We calculated the gap between filled and empty levels and maximum atomic spin moment of 14 point defects in crystals that contain oxygen with LAK, using VASP. The results are collected in the table. The structures used here had been relaxed beforehand with r2SCAN.

\begin{tabular}{lrrrr}
\hline
crystal & crystal structure & defect & gap between filled and empty levels (eV) & max. spin moment of an atom (μB) \\
\hline
NiCO3 & R-3c & O interstitial, cell of 41 atoms & 2.34 & 1.73 \\
SiO2 & I-42d & N-doped, cell of 24 atoms & 2.08 & 0.59 \\
Ta3NbO10 & Cm & 5\% N & 1.77 & 0.57 \\
MgZrTiO5 & Amm2 & 5\% N & 1.60 & 0.57 \\
MgCdS2O8 & Amm2 & 12.5\% N & 1.53 & 0.58 \\
Y2O3 & P-3m1 & 5.56\% N & 1.32 & 0.58 \\
Zr2HfTiO8 & I-42m & Cl-doped, cell of 24 atoms & 0.35 & 0.88 \\
CdSiSnO5 & C2/c & In-doped, cell of 32 atoms & 0.32 & 0.25 \\
Cd2SnO4 & spinel & Sn vacancy, cell of 27 atoms & 0.06 & 0.73 \\
ZnO & zinc blende & As-doped, cell of 32 atoms & 0.00 & 0.27 \\
MgTiO3 & R3c & Ta-doped, cell of 40 atoms & 0.00 & 0.19 \\
ScAlO3 & R32 & Zn-doped, cell of 40 atoms & 0.00 & 0.12 \\
Si2GeSnO8 & Cmm2 & Si vacancy (site 2 of 2), cell of 23 atoms & 0.00 & 0.56 \\
Li2SiO3 & Cmc2\_1 & Li vacancy, cell of 47 atoms & 0.00 & 0.21 \\
\hline
\end{tabular}

The O interstitial in NiCO3 came out with the largest maximum atomic spin moment, 1.73 μB, while Zn-doped ScAlO3 had the smallest maximum atomic spin moment, 0.12 μB. Crystals with a larger gap between filled and empty levels mostly had a larger maximum atomic spin moment as well, though not in every case.

The trend did not hold for Ta3NbO10 with 5% N and the Sn vacancy in Cd2SnO4: Ta3NbO10 with 5% N had the larger gap between filled and empty levels (1.77 eV, against 0.06 eV for the Sn vacancy in Cd2SnO4), but its maximum atomic spin moment, 0.57 μB, was smaller than that of the Sn vacancy in Cd2SnO4, 0.73 μB. MgZrTiO5 with 5% N and Cl-doped Zr2HfTiO8 also went against the trend: MgZrTiO5 with 5% N had the larger gap between filled and empty levels (1.60 eV against 0.35 eV), yet its maximum atomic spin moment was smaller than that of Cl-doped Zr2HfTiO8 (0.57 μB against 0.88 μB).